For 10 crystals that contain nickel, we calculated the formation energy and volume per atom with PBE, using VASP. The results are collected in the table below.

| crystal | structure | formation energy (eV/atom) | volume per atom (Å³) |
|---|---|---|---|
| Ni21Pb2C6 | Fm-3m | 0.18 | 10.1 |
| FeCo2Ni | P3m1 | 0.02 | 11.1 |
| TbNi10Si2 | P4/nmm | −0.44 | 12.0 |
| CoNi2Cu4Pt | P4mm | 0.08 | 12.0 |
| Ni3CuSn2 | Immm | −0.12 | 14.9 |
| Tb2Co2NiSi4 | Cmce | −0.69 | 15.0 |
| NiPd2MoGe2 | P-4m2 | −0.15 | 15.2 |
| Dy6Zn4Ni13 | Im-3m | −0.46 | 15.5 |
| CaZn3Ni2 | P6/mmm | −0.31 | 15.9 |
| Sr3Ni2Au6Sn3 | C2/m | −0.50 | 22.6 |

The formation energy ranges from −0.69 eV/atom for Tb2Co2NiSi4 to 0.18 eV/atom for Ni21Pb2C6. On the whole, the volume per atom falls as the formation energy rises. The trend does not hold for CaZn3Ni2 and Tb2Co2NiSi4. Although the formation energy of CaZn3Ni2 is higher (−0.31 eV/atom versus −0.69 eV/atom), its volume per atom (15.9 Å³) is larger than that of Tb2Co2NiSi4 (15.0 Å³). Another case runs against the tendency as well. Although the formation energy of NiPd2MoGe2 (−0.15 eV/atom) is higher than that of TbNi10Si2 (−0.44 eV/atom), the volume per atom of NiPd2MoGe2 is larger than that of TbNi10Si2, with 15.2 Å³ against 12.0 Å³.